What you see in the table are the electron affinity, minimum direct gap and layer spacing of 7 sheets that contain tellurium, calculated with r2SCAN+rVV10 using the unnamed code.

```
crystal,form,electron affinity (eV),minimum direct gap (eV),layer spacing (Å)
PbBi2Te4,2 layers,4.3,0.9,14.2850
GeBi2Te4,2 layers,4.1,0.9,14.2678
GeSnBi4Te8,2 layers,4.3,0.9,14.0813
ScInTe3,2 layers,4.6,0.9,10.9160
InTe,3 layers,4.1,1.3,8.9523
SiSbTe3,2 layers,3.9,1.2,7.2348
SnTe,3 layers,3.7,0.8,6.1418
```

The electron affinity spans from 3.7 eV for SnTe up to 4.6 eV for ScInTe3. As a rough pattern, crystals with a larger electron affinity also tend to have a larger layer spacing, though not every pair follows it. One pair that breaks the pattern is ScInTe3 and GeBi2Te4. The electron affinity of ScInTe3 is 4.6 eV and that of GeBi2Te4 is 4.1 eV, yet the layer spacing of ScInTe3, 10.9160 Å, is smaller than the 14.2678 Å of GeBi2Te4.